**Results for crystals that contain iridium: Fermi velocity and density of states near the Fermi level**

The table lists the Fermi velocity and density of states near the Fermi level of 8 crystals that contain iridium, which we calculate with LDA in SIESTA 5.4.2. The crystal structures come from an earlier relaxation with PBEsol. Unlike the other columns, the mean atomic mass follows directly from the formula.

| crystal | structure | mean atomic mass (u) | mean Fermi velocity (×10⁵ m/s) | DOS within 0.2 eV of the Fermi level (states/eV per atom) |
|---|---|---|---|---|
| Al3Ir | C2/m | 68.29 | 6.0 | 0.3 |
| LiGa2Ir | Heusler | 84.65 | 7.9 | 0.4 |
| NbAlIr2 | P4/mmm | 126.08 | 6.7 | 0.5 |
| TiAlCoIr | Pmmm | 81.50 | 2.8 | 0.7 |
| CoIr2 | CdI2 type | 147.79 | 4.5 | 1.1 |
| Co2NiIr | P3m1 | 92.19 | 2.3 | 1.4 |
| Pt2RhIr | P3m1 | 171.32 | 3.5 | 1.4 |
| Co3Ir | Cmmm | 92.25 | 3.0 | 1.5 |

Al3Ir gives the lowest density of states near the Fermi level we find in this table, 0.3 states/eV per atom, while Co3Ir gives the highest density of states near the Fermi level, 1.5 states/eV per atom. Sorting the rows by Fermi velocity shows that the density of states near the Fermi level mostly drops along the way, so a higher Fermi velocity tends to mean a lower density of states near the Fermi level.

Pt2RhIr and TiAlCoIr go against this tendency: Pt2RhIr has the higher Fermi velocity (3.5 ×10⁵ m/s against 2.8 ×10⁵ m/s), yet its density of states near the Fermi level is higher, 1.4 states/eV per atom against 0.7 states/eV per atom. The mean density of states near the Fermi level comes to 0.5 states/eV per atom for the 3 crystals that contain aluminium and to 1.2 states/eV per atom for the others.